Table of density of states near the Fermi level and lattice parameter a for crystals with the Heusler structure

Here are 15 crystals with the Heusler structure. The columns show density of states near the Fermi level and lattice parameter a. These are calculated values. The method is vdW-DF-cx, and the program is SIESTA 5.4.2. The mean atomic mass is not a calculated result. It follows from the formula.

| crystal | DOS within 0.2 eV of the Fermi level (states/eV per atom) | mean atomic mass (u) | a (Å) |
|---|---|---|---|
| LiGa2Rh | 0.4 | 62.3 | 6.0549 |
| TiMnCo2 | 0.5 | 55.2 | 5.7648 |
| Li2CuP | 0.3 | 27.1 | 5.8414 |
| Li2CuAs | 0.3 | 38.1 | 6.0052 |
| AuHgPd2 | 0.3 | 152.6 | 6.4331 |
| Li2CuSb | 0.3 | 49.8 | 6.2988 |
| Li2AgAu | 0.3 | 79.7 | 6.2192 |
| LiIn2Ir | 0.4 | 107.2 | 6.5100 |
| Li2CuBi | 0.3 | 71.6 | 6.4429 |
| TiFe2Sn | 0.3 | 69.6 | 5.9930 |
| Cd2AgAu | 0.2 | 132.4 | 6.6470 |
| AuPd2Bi | 0.4 | 154.7 | 6.6247 |
| InAuPd2 | 0.4 | 131.2 | 6.4379 |
| Zn2AgAu | 0.2 | 108.9 | 6.2620 |
| LiNi2Sn | 0.6 | 60.8 | 5.9885 |

The lattice parameter a tends to follow the mean atomic mass. Crystals whose mean atomic mass is higher mostly have a lattice parameter a that is larger. An exception is TiFe2Sn compared with Li2CuSb. Its mean atomic mass is higher: 69.6 u versus 49.8 u. Its lattice parameter a is smaller: 5.9930 Å versus 6.2988 Å.

A further exception follows. For AuHgPd2, the mean atomic mass is 152.6 u. For LiIn2Ir, it is 107.2 u. So AuHgPd2 has the higher mean atomic mass. But the lattice parameter a of AuHgPd2 is smaller, at 6.4331 Å against 6.5100 Å for LiIn2Ir. One element moves down its group in Li2CuP 5.8414 Å, Li2CuAs 6.0052 Å, Li2CuSb 6.2988 Å, Li2CuBi 6.4429 Å. Each step raises the lattice parameter a.